## Crystals of four elements: Poisson's ratio and Debye temperature

Using PET-OMat-S as implemented in UPET 0.3.1, the Poisson's ratio and Debye temperature of 10 crystals of four elements were calculated. The results are shown below. The calculations say nothing about whether all of these crystals can be made. A number of them are known only in theory.

<table>
<tr><th>crystal</th><th>Poisson's ratio</th><th>elastic Debye temperature (K)</th></tr>
<tr><td>Cs3KAg2Sb2 (Pm)</td><td>0.323</td><td>106</td></tr>
<tr><td>Li2Ga2Te3Se (Fmm2)</td><td>0.285</td><td>200</td></tr>
<tr><td>ScFeBi2O6 (R3)</td><td>0.297</td><td>353</td></tr>
<tr><td>TiTaCo12W2 (Amm2)</td><td>0.262</td><td>483</td></tr>
<tr><td>AlGa4In3As8 (Pm)</td><td>0.256</td><td>283</td></tr>
<tr><td>LaZnAuSb2 (P3m1)</td><td>0.295</td><td>194</td></tr>
<tr><td>Ti4Co3IrSb4 (P-43m)</td><td>0.277</td><td>372</td></tr>
<tr><td>CsGeBr2Cl (Cm)</td><td>0.235</td><td>121</td></tr>
<tr><td>MgMn6Ge3Sn3 (P-6m2)</td><td>0.269</td><td>348</td></tr>
<tr><td>MgBe4CdTe6 (P3)</td><td>0.290</td><td>239</td></tr>
</table>

Cs3KAg2Sb2 shows the highest Poisson's ratio in the table (0.323), while the lowest belongs to CsGeBr2Cl (0.235). The Debye temperature does not follow the Poisson's ratio in any clear way here. A similar Poisson's ratio does not mean a similar Debye temperature here: ScFeBi2O6 and LaZnAuSb2 have Poisson's ratios of 0.297 and 0.295, but Debye temperatures of 353 K and 194 K. Averaged over the 3 crystals that contain antimony, the Poisson's ratio is 0.298, compared with 0.271 for the rest.